### Elastic constant C44, elastic constant C11 and elastic constant C33 in a set of crystals of space group R-3m that contain oxygen

The table lists the elastic constant C44, elastic constant C11 and elastic constant C33 of 14 crystals of space group R-3m that contain oxygen, calculated with SevenNet-l3i5 in SevenNet 0.13.0.

| crystal | C44 (GPa) | C11 (GPa) | C33 (GPa) |
|---|---|---|---|
| Zr2Hf2TiO10 | 142.47 | 357.3 | 319.7 |
| ZrNbO4 | 104.59 | 330.1 | 309.5 |
| HfGeO4 | 167.60 | 291.8 | 230.4 |
| Mg4ZnO5 | 73.06 | 276.8 | 285.8 |
| Mg3Zn4CdO8 | 48.53 | 250.6 | 257.6 |
| Nb2CO | 16.43 | 249.6 | 261.7 |
| MgGeO2 | 54.28 | 242.6 | 371.1 |
| In2CO | 32.31 | 185.1 | 167.3 |
| ScAuO2 | 18.78 | 171.9 | 306.1 |
| LaTaS2O2 | 49.67 | 161.0 | 244.6 |
| LaTaTe2O2 | 26.36 | 148.0 | 178.2 |
| LaTaSe2O2 | 40.83 | 139.4 | 212.1 |
| LiCu3O2 | 7.29 | 88.1 | 89.5 |
| NaCu3O2 | 4.78 | 56.6 | 67.4 |

Crystals with a higher elastic constant C44 mostly have a higher elastic constant C11 as well. The tendency does not hold for LaTaS2O2 and Nb2CO. Although the elastic constant C44 of LaTaS2O2 is higher (49.67 GPa against 16.43 GPa), its elastic constant C11 is lower (161.0 GPa against 249.6 GPa).

Not all of these crystals are known to be makeable, since some exist only on paper, and calculations of this kind do not settle the question.